Calculations with HSE06 in VASP give the band gap, electron affinity and surface energy of 7 films with (101) faces that contain oxygen, collected in the table below.

```
crystal      crystal structure    film  band gap (eV)  electron affinity (eV)  surface energy (J/m²)
BeO(101)              P4_2/mnm   7.0 Å          7.090                   1.271                    1.7
TiO2(101)             I4_1/amd   3.5 Å          4.824                   4.092                    0.5
SnO2(101)               rutile  13.3 Å          2.318                   5.976                    1.6
ZrGeO4(101)             I4_1/a  13.3 Å          5.230                   1.934                    1.6
SiO2(101)               rutile   9.0 Å          6.127                   2.059                    2.1
CaWO4(101)              I4_1/a  14.2 Å          5.913                   1.377                    0.6
GeO2(101)             P4_12_12  12.3 Å          5.122                   4.564                    0.9
```

Looking at band gap alone, BeO(101) leads with 7.090 eV, and SnO2(101) trails with 2.318 eV. Where the band gap is larger, the electron affinity is mostly smaller. Not every pair fits. With a band gap of 6.127 eV, SiO2(101) is ahead of ZrGeO4(101) at 5.230 eV, but its electron affinity of 2.059 eV is larger than the 1.934 eV of ZrGeO4(101).